## Calculated ionisation energy, minimum direct gap and electron affinity for films that contain oxygen

Here we have 14 films that contain oxygen, and the table gives their ionisation energy, minimum direct gap and electron affinity as we calculate them with LDA in GPAW. We don't relax the structures in these runs. That step uses PBEsol, a different method, and happens first.

```
crystal         crystal structure                   film  ionisation energy (eV)  minimum direct gap (eV)  electron affinity (eV)
MgSnO2(010)                P2_1/m                  7.0 Å                   4.908                      1.7                     3.2
LiInO2(11-20)                R-3m                  6.4 Å                   5.908                      1.6                     4.4
LiGaO2(100)                Pna2_1                 10.8 Å                   6.034                      1.9                     4.1
HfO2(100)                P4_2/nmc                  3.6 Å                   6.429                      3.8                     2.6
ZnBeO2(110)                 I-42d                  7.5 Å                   6.657                      2.9                     4.0
Zr4HfO10(101)                I4/m                  8.5 Å                   6.668                      3.9                     2.8
Y2O3(0001)                  P-3m1                 11.6 Å                   6.713                      4.2                     2.6
SrSb2O6(10-11)              P-31m                  7.0 Å                   6.906                      2.1                     4.8
KClO3(010)                      –  8 Å, O at the surface                   6.913                      4.9                     2.0
Al2O3(0001)                P3_121                  5.5 Å                   7.214                      3.6                     3.7
Sc2Si2O7(110)                C2/m                 15.2 Å                   7.498                      4.1                     3.5
TiO2(010)                    Pnma                  7.5 Å                   8.040                      3.3                     4.8
SnO2(100)                P4_2/mnm                  4.8 Å                   8.121                      1.9                     6.4
SiGeO4(110)                I4_1md                  8.6 Å                   8.718                      2.9                     5.8
```

If we compare any two crystals, the one with the larger electron affinity most often has the smaller minimum direct gap. One exception shows up with TiO2(010) and MgSnO2(010): TiO2(010) has the larger electron affinity (4.8 eV against 3.2 eV), and still its minimum direct gap is larger, 3.3 eV against 1.7 eV. Of all these crystals, LiInO2(11-20) shows the smallest minimum direct gap at 1.6 eV, while KClO3(010) reaches 4.9 eV, the largest minimum direct gap here.